# Table of Poisson's ratio, Young's modulus and density for crystals of space group Immm

We now look at 11 crystals of space group Immm. Their Poisson's ratio, Young's modulus and density, as given below, come from PET-OMAD-S calculations carried out in UPET.

| crystal | Poisson's ratio | Young's modulus (GPa) | density (g/cm³) |
|---|---|---|---|
| WGe3O8 | 0.2517 | 294.77 | 7.24 |
| HfTa2C3 | 0.2592 | 408.21 | 14.12 |
| Sc3In2N5 | 0.2495 | 283.88 | 6.16 |
| Li9Bi2Sb | 0.2203 | 49.38 | 4.65 |
| Ta3NbSiC3 | 0.2881 | 311.90 | 11.73 |
| Mg4AlInB12 | 0.2841 | 212.08 | 3.56 |
| KC | 0.3445 | 17.88 | 1.67 |
| ZrTa6C7 | 0.2744 | 396.80 | 13.42 |
| ZrHf4N5 | 0.2540 | 385.67 | 12.69 |
| Sc2TeS2 | 0.2332 | 79.50 | 3.88 |
| ScTi2N3 | 0.1939 | 412.59 | 5.16 |

- HfTa2C3 has the highest density of the table, 14.12 g/cm³. At the other end is KC, with 1.67 g/cm³.
- There is a general tendency for the Young's modulus to be higher in crystals whose density is higher.
- Compare Ta3NbSiC3 with ScTi2N3. Although the density of Ta3NbSiC3 (11.73 g/cm³) is higher than that of ScTi2N3 (5.16 g/cm³), the Young's modulus of Ta3NbSiC3 (311.90 GPa) is lower than that of ScTi2N3 (412.59 GPa).
- For the 3 crystals that contain tantalum, the mean density comes to 13.09 g/cm³. The remaining crystals average 5.63 g/cm³.